Results for point defects in crystals that contain tellurium: maximum shift of a host atom, outward shift of the neighbours and maximum gap near the Fermi level

The following table holds 13 point defects in crystals that contain tellurium together with their maximum shift of a host atom, outward shift of the neighbours and maximum gap near the Fermi level, all calculated by me with r2SCAN in the unnamed code.

```
crystal       crystal structure                                                      defect  max. shift of a host atom (Å)  mean outward shift of neighbours (Å)  max. gap near the Fermi level (eV)
Zn2Cd3TeSe4                Imm2        Se vacancy (next to 3 Cd and 1 Zn), cell of 29 atoms                           0.74                                -0.332                               1.311
Zn2Hg3Te4Se                 R3m                  Te vacancy (site 4 of 4), cell of 29 atoms                           0.90                                -0.221                               0.383
Mg2ZnCdTe4                   Cm  Te vacancy (next to 1 Cd, 2 Mg and 1 Zn), cell of 31 atoms                           1.37                                -0.158                               1.742
La5AgTe8                    I-4           Ag-on-Te antisite (site 1 of 2), cell of 28 atoms                           1.33                                -0.155                               0.910
Pb7TeSeS5                   R3m                   S vacancy (site 3 of 5), cell of 41 atoms                           0.18                                -0.088                               0.573
Bi3SbTe6                      –           Te vacancy (site 5 of 6), sheet, cell of 19 atoms                           0.31                                -0.078                               0.492
SiBiTe3                       –                  Te-on-Bi antisite, sheet, cell of 30 atoms                           0.03                                -0.017                               1.146
ZrHf2Te2S4                    –                  Zr-on-Hf antisite, sheet, cell of 36 atoms                           0.03                                 0.022                               0.849
Pb4TeS3                    Amm2                  Pb vacancy (site 1 of 3), cell of 31 atoms                           0.16                                 0.032                               0.888
Sn3Pb3Te4Se2                P-1           Se-on-Sn antisite (site 2 of 2), cell of 36 atoms                           0.48                                 0.096                               0.234
Mg4Hg2Te3Se3               P3m1           Te-on-Se antisite (site 1 of 3), cell of 48 atoms                           0.28                                 0.122                               0.207
Zn2CdTe3                   P3m1           Cd-on-Zn antisite (site 1 of 2), cell of 24 atoms                           0.18                                 0.130                               1.375
WTeSe                         –                   W-on-Te antisite, sheet, cell of 36 atoms                           0.16                                 0.156                               0.590
```

Knowing the outward shift of the neighbours of a crystal in this table tells me little about its maximum gap near the Fermi level. In this table the Te vacancy in Mg2ZnCdTe4 has the largest maximum gap near the Fermi level, 1.742 eV, and the Te-on-Se antisite in Mg4Hg2Te3Se3 the smallest, 0.207 eV.